The table lists the mean nearest-neighbour distance, formation energy and density of 9 crystals that contain silicon. All values were calculated with PET-MAD-S 1.6 in UPET.

| crystal | structure | mean nearest-neighbour distance (Å) | formation energy (eV/atom) | density (g/cm³) |
|---|---|---|---|---|
| LaZr3Si4 | Pm | 2.6331 | −0.828 | 5.6 |
| Si4GeSn5 | Imm2 | 2.5502 | 0.126 | 4.7 |
| Nb3Si | Cu3Au type | 2.8761 | −0.292 | 7.6 |
| W2Si3Ge | Cm | 2.5981 | −0.182 | 10.6 |
| Si4SnC3 | P3m1 | 1.9499 | 0.349 | 4.0 |
| Ga2CuSiN4 | P-6m2 | 1.8817 | −0.271 | 5.8 |
| Si7Ge2Sn7 | P3m1 | 2.5324 | 0.167 | 4.6 |
| RhSi | P2_1/c | 2.4079 | −0.823 | 8.2 |
| Si5Sn7 | Pm | 2.5457 | 0.148 | 4.8 |

The lowest formation energy belongs to LaZr3Si4 (−0.828 eV/atom). The highest belongs to Si4SnC3 (0.349 eV/atom). In most cases, a higher formation energy comes with a lower density. An exception is W2Si3Ge. Its formation energy of −0.182 eV/atom is higher than the −0.828 eV/atom of LaZr3Si4. Its density of 10.6 g/cm³ is higher than the 5.6 g/cm³ of LaZr3Si4. The 4 crystals that contain tin have a mean formation energy of 0.198 eV/atom. The others have a mean of −0.479 eV/atom.